What follows is a table of density and volume per atom for 18 crystals that contain germanium, computed with PET-OMat-S in UPET 0.3.1.

```
crystal         structure  density (g/cm³)  volume per atom (Å³)
Ti2TaCo3Ge3          Amm2            8.910                13.902
GeSnC6              P-42m            5.699                 9.594
Cd2Ge2Bi3P             C2            6.565                32.502
Si2Ge5Sn              R3m            4.568                24.450
Si3Ge2               R-3m            3.524                21.629
SiGe             wurtzite            3.810                21.947
Si4Ge6SnPb             C2            4.854                24.915
Zr2SiGeO8           P-4m2            2.285                24.898
HfGeSn4N8              Pm            6.111                16.266
Si5GePb2             Cmm2            5.115                25.462
NbSi2Ge2C            Imm2            4.727                17.935
Hf2GeSn              P3m1            8.945                25.448
TaSiGe4Pb2          P-42m            6.726                28.203
TiGe2O6              C2/c            3.998                13.344
CaCo2Ge2           I4/mmm            6.146                16.383
TiNbSi3Ge              C2            5.509                14.953
Li2GeTeO6              R3            5.268                 9.775
ZrPdGe       half-Heusler            7.635                19.593
```

Cd2Ge2Bi3P has the largest volume per atom here (32.502 Å³), and GeSnC6 the smallest (9.594 Å³). Density and volume per atom show no clear relation here. Taking the mean atomic mass in u and the volume per atom in Å³, their ratio times 1.6605 is the density in g/cm³. Ti2TaCo3Ge3 and Hf2GeSn have nearly the same density (8.910 g/cm³ and 8.945 g/cm³), yet their volume per atom differs clearly, 13.902 Å³ against 25.448 Å³. If you take the 3 crystals that contain lead, their volume per atom averages 26.193 Å³, while the rest come to 18.841 Å³.